# A table of density of states near the Fermi level, Fermi velocity and mean nearest-neighbour distance for crystals of space group R-3m that contain magnesium

Using CP2K 2026.2 with PBE, I calculated the density of states near the Fermi level, Fermi velocity and mean nearest-neighbour distance of 8 crystals of space group R-3m that contain magnesium, and these are the values.

| crystal | DOS within 0.2 eV of the Fermi level (states/eV per atom) | mean Fermi velocity (×10⁵ m/s) | mean nearest-neighbour distance (Å) |
|---|---|---|---|
| MgZrAs2 | 0.20 | 5.7 | 2.77 |
| MgAg | 0.31 | 11.8 | 2.94 |
| MgAu | 0.32 | 11.1 | 2.83 |
| MgCd3 | 0.36 | 10.7 | 3.07 |
| LiMg | 0.38 | 9.5 | 3.12 |
| MgSiAs2 | 0.43 | 6.4 | 2.63 |
| MgPt | 0.48 | 7.7 | 2.76 |
| MgCuO2 | 0.80 | 1.3 | 2.14 |

LiMg has the largest mean nearest-neighbour distance in the table (3.12 Å), and MgCuO2 has the smallest mean nearest-neighbour distance (2.14 Å). In general, where the Fermi velocity is higher, the mean nearest-neighbour distance tends to be larger too. This does not hold for MgAg and LiMg. With 11.8 ×10⁵ m/s against 9.5 ×10⁵ m/s, MgAg has the higher Fermi velocity, yet its mean nearest-neighbour distance is smaller: 2.94 Å against 3.12 Å.